**Calculated density of states near the Fermi level and work function of films with (0001) faces**

Calculated values (PBE, Quantum ESPRESSO 7.5) of the density of states near the Fermi level and work function for 6 films with (0001) faces follow. Relaxation of the structures was done first, with LDA.

```
crystal      crystal structure                    film  DOS within 0.2 eV of the Fermi level (states/eV per atom)  work function (eV)
Mg3Sn(0001)           P6_3/mmc                  12.8 Å                                                      0.406                3.58
Ni(0001)                     –  8 Å, Ni at the surface                                                      1.899                5.13
NiPd(0001)                   –  8 Å, Pd at the surface                                                      1.289                5.13
FeNi(0001)                   –  8 Å, Fe at the surface                                                      1.089                5.26
Ti3Pb(0001)           P6_3/mmc                   7.0 Å                                                      1.981                4.17
NiCu(0001)                   –  8 Å, Cu at the surface                                                      1.147                4.97
```

No clear link between work function and density of states near the Fermi level appears here. Density of states near the Fermi level ranges from 0.406 states/eV per atom for Mg3Sn(0001) to 1.981 states/eV per atom for Ti3Pb(0001).